# Results for films that contain manganese: net spin moment per atom and electron affinity

Below are calculated values of net spin moment per atom and electron affinity for 8 films that contain manganese. All calculations used PBEsol in VASP 6.6.1.

\begin{tabular}{lrrrr}
\hline
crystal & crystal structure & film & net moment per atom (μB) & electron affinity (eV) \\
\hline
CaMnO3(100) & Pnma & 5.3 Å & 0.60 & 4.28 \\
MnZnTe2(11-20) & R3m & 4.3 Å & 1.25 & 4.26 \\
K2MnF4(001) & I4/mmm & 6.6 Å & 0.71 & 1.10 \\
Mn3Cd2Te5(11-20) & R3m & 4.5 Å & 1.50 & 4.26 \\
Sr3Mn2O5(001) & – & 13 Å, Mn at the surface & 1.00 & 4.45 \\
Li2MnO2F(010) & Cc & 13.1 Å & 0.67 & 3.76 \\
MnZnS2(11-20) & P3m1 & 3.8 Å & 1.25 & 4.39 \\
MnZnCl2F2(100) & Cmmm & 6.8 Å & 0.83 & 5.08 \\
\hline
\end{tabular}

Sorting by electron affinity gives no clear ordering of the net spin moment per atom. The electron affinity of CaMnO3(100), 4.28 eV, is close to that of MnZnTe2(11-20), 4.26 eV. Their net spin moments per atom differ clearly: 0.60 μB against 1.25 μB. The extremes of net spin moment per atom are 1.50 μB for Mn3Cd2Te5(11-20) and 0.60 μB for CaMnO3(100). Averaged over the 3 crystals that contain fluorine, the net spin moment per atom is 0.74 μB. Over the remaining crystals it is 1.12 μB.